What follows is a table of 6 point defects in crystals that contain oxygen, each given with its maximum gap near the Fermi level and maximum atomic spin moment. None of these figures was measured: they come from calculations with optB88-vdW, carried out in VASP 6.6.1. The geometries were not optimised in these calculations but taken from an earlier relaxation with HSE06.

<table>
<tr><th>crystal</th><th>crystal structure</th><th>defect</th><th>max. gap near the Fermi level (eV)</th><th>max. spin moment of an atom (μB)</th></tr>
<tr><td>LiH3C3N3ClO3</td><td>R3m</td><td>Se-doped, cell of 56 atoms</td><td>2.9</td><td>0.500</td></tr>
<tr><td>MgAl2O4</td><td>Cmcm</td><td>Zn-doped, cell of 70 atoms</td><td>5.1</td><td>0.345</td></tr>
<tr><td>KZn2BBr2O3</td><td>R32</td><td>As-doped, cell of 36 atoms</td><td>1.7</td><td>0.313</td></tr>
<tr><td>Al4CO4</td><td>Cmc2_1</td><td>6.25% Pb</td><td>1.8</td><td>0.269</td></tr>
<tr><td>GeO2</td><td>P3_121</td><td>Bi-doped, cell of 27 atoms</td><td>2.0</td><td>0.209</td></tr>
<tr><td>SiO2</td><td>I-42d</td><td>12.5% Bi</td><td>3.9</td><td>0.152</td></tr>
</table>

The maximum gap near the Fermi level ranges from 1.7 eV for As-doped KZn2BBr2O3 to 5.1 eV for Zn-doped MgAl2O4. Within this set, maximum gap near the Fermi level and maximum atomic spin moment vary without an evident link.